Crystals of three elements and their calculated elastic constant C12, shear modulus and elastic constant C33

The table lists the elastic constant C12, shear modulus and elastic constant C33 of 12 crystals of three elements, as calculated with PBEsol in the unnamed code.

| crystal | structure | C12 (GPa) | shear modulus (GPa) | C33 (GPa) |
|---|---|---|---|---|
| In3Bi2P | P3m1 | 31.6 | 15.86 | 74 |
| AlWN2 | P-3m1 | 178.2 | 213.96 | 777 |
| ZrCo2Si2 | I4/mmm | 131.8 | 118.98 | 350 |
| Cu2PtRh | I4/mmm | 185.6 | 65.61 | 236 |
| TaMoC2 | P-6m2 | 224.7 | 195.17 | 838 |
| Al2NiPt | I4/mmm | 94.9 | 48.32 | 184 |
| AlCd2Cu5 | I4/mmm | 50.8 | 44.13 | 148 |
| K5Sr2Sb3 | I4/mmm | 11.6 | 10.60 | 26 |
| Ti2AlCu | P3m1 | 92.7 | 52.97 | 256 |
| ZrSiS | P4/nmm | 89.0 | 95.02 | 245 |
| ZrMoN2 | P312 | 234.6 | 167.98 | 719 |
| Ti3CrN4 | P-6m2 | 139.8 | 183.68 | 696 |

Crystals with a higher shear modulus tend to have a higher elastic constant C33 as well. An exception is formed by AlWN2 and TaMoC2: the shear modulus of AlWN2 (213.96 GPa) is higher than that of TaMoC2 (195.17 GPa), yet its elastic constant C33 (777 GPa) is lower than that of TaMoC2 (838 GPa). Averaged over the 3 crystals that contain nitrogen, the shear modulus is 188.54 GPa. For the other crystals the average is 71.85 GPa.